The table lists the mean nearest-neighbour distance and surface energy of 10 films with (11-20) faces that contain aluminium, calculated with MEAM in LAMMPS.

| crystal | crystal structure | film | mean nearest-neighbour distance (Å) | surface energy (J/m²) |
|---|---|---|---|---|
| TiAl2Ni3(11-20) | P-3m1 | 4.1 Å | 2.4904 | 1.9 |
| AlN(11-20) | wurtzite | 9.4 Å | 1.8768 | 1.8 |
| Al(11-20) | hcp | 11.4 Å | 2.7250 | 0.9 |
| TiAlN2(11-20) | R-3m | 8.7 Å | 2.0420 | 2.6 |
| Al3Ni(11-20) | R-3m | 4.3 Å | 2.5444 | 1.1 |
| MgAl2(11-20) | P-3m1 | 5.9 Å | 2.8286 | 0.8 |
| MgAl7(11-20) | R-3m | 7.2 Å | 2.7738 | 0.8 |
| Al2Ni(11-20) | CdI2 type | 4.2 Å | 2.4626 | 1.2 |
| TiAl(11-20) | WC type | 10.0 Å | 2.7660 | 1.8 |
| Al2Co(11-20) | P-3m1 | 5.5 Å | 2.3862 | 1.5 |

The largest mean nearest-neighbour distance in the table was found for MgAl2(11-20), at 2.8286 Å, and the smallest for AlN(11-20), at 1.8768 Å. In general, a higher surface energy went together with a smaller mean nearest-neighbour distance, although not in every case. The comparison of TiAl(11-20) with Al2Ni(11-20) ran counter to this: a surface energy of 1.8 J/m² against 1.2 J/m² came with a mean nearest-neighbour distance of 2.7660 Å against 2.4626 Å, so the mean nearest-neighbour distance of TiAl(11-20) was larger. A further exception was found for TiAl2Ni3(11-20) and Al2Co(11-20): TiAl2Ni3(11-20) had the higher surface energy (1.9 J/m² against 1.5 J/m²), yet its mean nearest-neighbour distance of 2.4904 Å was larger than the 2.3862 Å of Al2Co(11-20).